Films that contain carbon: electron affinity, ionisation energy and band gap

The 11 films that contain carbon in the table below are compared by their electron affinity, ionisation energy and band gap, which were computed with GPAW at the PBE level. Before these calculations, the structures of the crystals had been relaxed with a different method, PBEsol.

| crystal | crystal structure | film | electron affinity (eV) | ionisation energy (eV) | band gap (eV) |
|---|---|---|---|---|---|
| Si3Ge2C(100) | I-4m2 | 3.6 Å | 4.08 | 4.27 | 0.2 |
| In2TeC(11-20) | R3m | 5.9 Å | 4.12 | 4.44 | 0.3 |
| Si5Ge4C(100) | Imm2 | 3.7 Å | 4.26 | 4.98 | 0.7 |
| Si5C(100) | I-4m2 | 5.4 Å, H-capped | 3.71 | 4.07 | 0.4 |
| SiC(10-10) | wurtzite | 13.3 Å, H-capped | 2.14 | 4.84 | 2.7 |
| HfSiC2(11-20) | R3m | 8.2 Å | 3.04 | 3.78 | 0.7 |
| Rb4PdPtC4(010) | C2/m | 10.7 Å | 1.41 | 1.93 | 0.5 |
| Si2GeSnC2(010) | Cm | 3.4 Å | 3.59 | 4.89 | 1.3 |
| Si3GeC2(100) | Imm2 | 9.6 Å | 4.64 | 5.20 | 0.6 |
| SnC(110) | zinc blende | 7.1 Å, H-capped | 2.26 | 4.51 | 2.2 |
| Si2GeC(11-20) | R3m | 3.5 Å | 4.13 | 5.00 | 0.9 |

The ionisation energy ranges from 1.93 eV for Rb4PdPtC4(010), which has the lowest ionisation energy, up to 5.20 eV for Si3GeC2(100), which has the highest ionisation energy. Crystals with a larger electron affinity tend to have a higher ionisation energy as well, although this is a general tendency and not a strict rule.

Not all crystals fit this pattern, as the case of Si5C(100) and SiC(10-10) shows: the electron affinity of Si5C(100) is larger (3.71 eV against 2.14 eV), while its ionisation energy is lower (4.07 eV against 4.84 eV). A mean ionisation energy of 4.63 eV is found for the 8 crystals that contain silicon, against 3.63 eV for all the others.